Results for point defects in crystals that contain nitrogen: change in volume per atom and density of states near the Fermi level

Listed below are the change in volume per atom and density of states near the Fermi level of 13 point defects in crystals that contain nitrogen, each computed at the PBEsol level with the unnamed plane-wave code.

| crystal | crystal structure | defect | change in volume (%) | DOS within 0.4 eV of the Fermi level (states/eV per atom) |
|---|---|---|---|---|
| Nb2WCN2 | Amm2 | Ta-doped, cell of 30 atoms | −0.01 | 0.17 |
| TiTaCN | R3m | S-doped, cell of 28 atoms | 3.26 | 0.38 |
| Hf5N4 | R-3m | C-doped, cell of 36 atoms | 0.41 | 0.42 |
| MoN | P6_3mc | Al-doped, cell of 32 atoms | −0.63 | 0.44 |
| ZrN | rock salt | Mo-doped, cell of 32 atoms | −1.08 | 0.32 |
| TaNbN2 | P-6 | 5.56% C | 0.26 | 0.10 |
| TaMoN2 | P-6 | 16.7% Nb | −0.02 | 0.49 |
| HfTi2N3 | P-3m1 | C-doped, cell of 24 atoms | 0.64 | 0.35 |
| Sc3GeN2 | P6_3/mmc | O-doped, cell of 36 atoms | −0.34 | 0.23 |
| Zr2Hf2TiN5 | R3m | Pb-doped, cell of 40 atoms | 2.43 | 0.31 |
| Ti6CN5 | C2/m | O-doped, cell of 24 atoms | 0.27 | 0.39 |
| TaWN2 | Pmm2 | Sb-doped, cell of 32 atoms | 2.35 | 0.33 |
| Zr2CN | Pmmm | B-doped, +3% biaxial strain in the (100) plane, cell of 32 atoms | 0.60 | 0.23 |

Among these crystals, the change in volume per atom reached its maximum of 3.26 % for S-doped TiTaCN and its minimum of −1.08 % for Mo-doped ZrN. The data gave no indication that the density of states near the Fermi level and the change in volume per atom were related. The 4 crystals that contain titanium had a mean change in volume per atom of 1.65 %, compared with 0.17 % for the remainder.